Crystals that contain gallium compared by density, mean nearest-neighbour distance and band gap

For 13 crystals that contain gallium, the density, mean nearest-neighbour distance and band gap were calculated with r2SCAN+D3(BJ)-ATM in the unnamed code, and the results are collected below. The column with the mean atomic mass comes from the formula of each crystal, not from the calculations. The calculations treat all candidates alike, but they do not show whether each can be made, and some of these crystals are purely hypothetical.

\begin{tabular}{lrrrrr}
\hline
crystal & structure & mean atomic mass (u) & density (g/cm³) & mean nearest-neighbour distance (Å) & band gap (eV) \\
\hline
LaGaO3 & R-3c & 51 & 7.275 & 2.06 & 4.5 \\
GaInO3 & R32 & 47 & 6.968 & 2.02 & 2.4 \\
GaInS3 & Cmc2\_1 & 56 & 4.159 & 2.33 & 2.3 \\
GaS & P6\_3/mmc & 51 & 3.890 & 2.33 & 1.9 \\
GaP & wurtzite & 50 & 4.172 & 2.35 & 1.8 \\
AlGaAg2O4 & R-3m & 47 & 6.851 & 1.99 & 1.5 \\
Ga2BSbAs2 & P3m1 & 70 & 5.556 & 2.29 & 1.0 \\
GaCuTe2 & I-42d & 97 & 5.984 & 2.58 & 0.8 \\
GaInGe2Te6 & P312 & 110 & 5.827 & 2.61 & 0.5 \\
Ga8Sb7P & F-43m & 90 & 5.472 & 2.56 & 0.0 \\
Ga5In3Te2Se2S4 & P3m1 & 77 & 4.865 & 2.52 & 0.0 \\
Ga3InSb3As & Amm2 & 96 & 5.555 & 2.61 & 0.0 \\
Ga3InAsN3 & Amm2 & 55 & 6.194 & 2.03 & 0.0 \\
\hline
\end{tabular}

The mean nearest-neighbour distance and the mean atomic mass largely go together: a larger mean nearest-neighbour distance usually comes with a higher mean atomic mass. GaP and Ga2BSbAs2 provide a counterexample. The mean nearest-neighbour distance of GaP is larger (2.35 Å against 2.29 Å), but the mean atomic mass of GaP is lower (50 u against 70 u).